Crystals with the cubic perovskite structure, lattice parameter a, density of states near the Fermi level, degree of spin polarisation near the Fermi level and maximum atomic spin moment

This entry collects 6 crystals with the cubic perovskite structure. For each one I list the lattice parameter a, density of states near the Fermi level, degree of spin polarisation near the Fermi level and maximum atomic spin moment, calculated in VASP 6.6.1 at the r2SCAN+rVV10 level.

```
crystal	a (Å)	DOS within 0.2 eV of the Fermi level (states/eV per atom)	degree of spin polarisation (%)	max. spin moment of an atom (μB)
LaFeTe3	5.2276	1.190	64.04	3.00
FeBiTe3	5.1590	0.797	42.95	2.79
KCoF3	4.0168	0.934	100.00	2.76
VAlO3	3.5858	0.431	100.00	2.18
BaRuO3	4.0257	0.252	50.81	1.65
RuBiO3	3.9445	0.581	71.84	0.87
```

- LaFeTe3 has the highest density of states near the Fermi level in the table (1.190 states/eV per atom), and BaRuO3 has the lowest density of states near the Fermi level (0.252 states/eV per atom).
- Where the maximum atomic spin moment is larger, the density of states near the Fermi level is usually higher too. The rule is not strict.
- I note FeBiTe3 as an exception. Against KCoF3, it has the larger maximum atomic spin moment (2.79 μB against 2.76 μB), while its density of states near the Fermi level is lower (0.797 states/eV per atom against 0.934 states/eV per atom).